For 8 crystals that contain calcium, the table gives the density and mean nearest-neighbour distance as we calculate them with PBEsol, using GPAW. Unlike the other columns, the mean atomic mass follows directly from the formula.

| crystal | density (g/cm³) | mean nearest-neighbour distance (Å) | mean atomic mass (u) |
|---|---|---|---|
| CaLi2 (Imma) | 1.1 | 3.062 | 17.99 |
| CaS (P6_3/mmc) | 2.2 | 2.750 | 36.07 |
| CaTiCuH6 (F-43m) | 2.7 | 1.854 | 17.50 |
| Sr3CaSi8 (C222) | 3.4 | 2.594 | 43.97 |
| Ca2In (Pnma) | 3.5 | 3.239 | 64.99 |
| CaAs (P-62m) | 3.7 | 2.771 | 57.50 |
| Sr3CaHF7 (Amm2) | 3.9 | 2.419 | 36.41 |
| CaLaCd2 (Heusler) | 6.0 | 3.306 | 100.95 |

The mean nearest-neighbour distance tends to rise with the mean atomic mass: where the mean atomic mass is higher, the mean nearest-neighbour distance is mostly larger too. Sr3CaSi8 and CaLi2 go against this tendency: Sr3CaSi8 has the higher mean atomic mass (43.97 u against 17.99 u), yet its mean nearest-neighbour distance is smaller, 2.594 Å against 3.062 Å. CaLaCd2 has the largest mean nearest-neighbour distance in the table, 3.306 Å, and CaTiCuH6 has the smallest mean nearest-neighbour distance, 1.854 Å.